## Values of mean nearest-neighbour distance and band gap obtained for crystals that contain aluminium

The table below lists the mean nearest-neighbour distance and band gap of 10 crystals that contain aluminium, as calculated with r2SCAN+rVV10 in VASP.

| crystal | structure | mean nearest-neighbour distance (Å) | band gap (eV) |
|---|---|---|---|
| Al2Ru3 | P-6m2 | 2.409 | 0.00 |
| AlMo3 | Pm-3n | 2.544 | 0.00 |
| Ti3Al | P6_3/mmc | 2.813 | 0.00 |
| Al2Cu | antifluorite | 2.478 | 0.00 |
| ZrHf3Al2C2 | P3m1 | 2.445 | 0.00 |
| Sc2AlN3 | Immm | 2.129 | 0.85 |
| Al2SbP | P-4m2 | 2.472 | 0.87 |
| NbAlO4 | P-4m2 | 1.911 | 2.49 |
| ScAlN2 | R3m | 1.945 | 3.38 |
| CaLaAlO4 | I4mm | 2.051 | 3.41 |

A smaller mean nearest-neighbour distance was usually found in the crystals whose band gap was larger. Compared with Al2Ru3, Al2SbP had a larger band gap, 0.87 eV against 0.00 eV, and yet a larger mean nearest-neighbour distance, 2.472 Å against 2.409 Å, contrary to the tendency. In the comparison of CaLaAlO4 with NbAlO4, the tendency did not hold either. CaLaAlO4 reached the larger band gap of the two (3.41 eV versus 2.49 eV), yet its mean nearest-neighbour distance (2.051 Å) was larger than that of NbAlO4 (1.911 Å).